Computed density and mean nearest-neighbour distance of crystals that contain nickel

The density and mean nearest-neighbour distance shown here for 8 crystals that contain nickel come from EAM calculations run in LAMMPS 22 Jul 2025. No calculation is involved in the mean atomic mass, which is taken from the formula.

```
crystal      structure  density (g/cm³)  mean atomic mass (u)  mean nearest-neighbour distance (Å)
Fe2Co3Ni2         I4mm            8.584                    58                               2.5044
FeNi3Pd3Pt       P-4m2           11.939                    93                               2.6154
ZrNi5            F-43m            8.761                    64                               2.4735
Ni7Pt             C2/m           11.338                    76                               2.4747
Ni2Cu           I4/mmm            8.832                    60                               2.5058
NiCu7            Fm-3m            8.882                    63                               2.5530
AlNi3       Cu3Au type            7.645                    51                               2.4983
TaNi3             Pmmn           12.422                    89                               2.4778
```

With 2.6154 Å, FeNi3Pd3Pt has the largest mean nearest-neighbour distance listed, while ZrNi5 has the smallest at 2.4735 Å. No clear relation between density and mean nearest-neighbour distance can be seen in this table.